# Calculated distance to the site's neighbours and density of states near the Fermi level of point defects in crystals that contain sulfur

Calculated with LDA in the unnamed code, the distance to the site's neighbours and density of states near the Fermi level of 6 point defects in crystals that contain sulfur are collected in the table below.

```
crystal,crystal structure,defect,mean distance to neighbours (Å),DOS within 0.4 eV of the Fermi level (states/eV per atom)
SrCuSO,Pm,"As-doped, cell of 32 atoms",2.278,0.249
NbPbS2,P6_3/mmc,"I-doped, cell of 32 atoms",2.730,0.267
CuC2S2N2,–,"Li-doped, sheet, cell of 35 atoms",1.935,0.301
Ti2Se3S,P3m1,"I-doped, cell of 24 atoms",2.744,0.342
MnZnS2,P4/mmm,"Fe-doped, cell of 32 atoms",2.403,0.469
FeS,–,"5.56% Li, sheet",2.241,0.529
```

No clear relation between distance to the site's neighbours and density of states near the Fermi level shows up in this table. The largest distance to the site's neighbours in the table belongs to I-doped Ti2Se3S (2.744 Å), the smallest to Li-doped CuC2S2N2 (1.935 Å).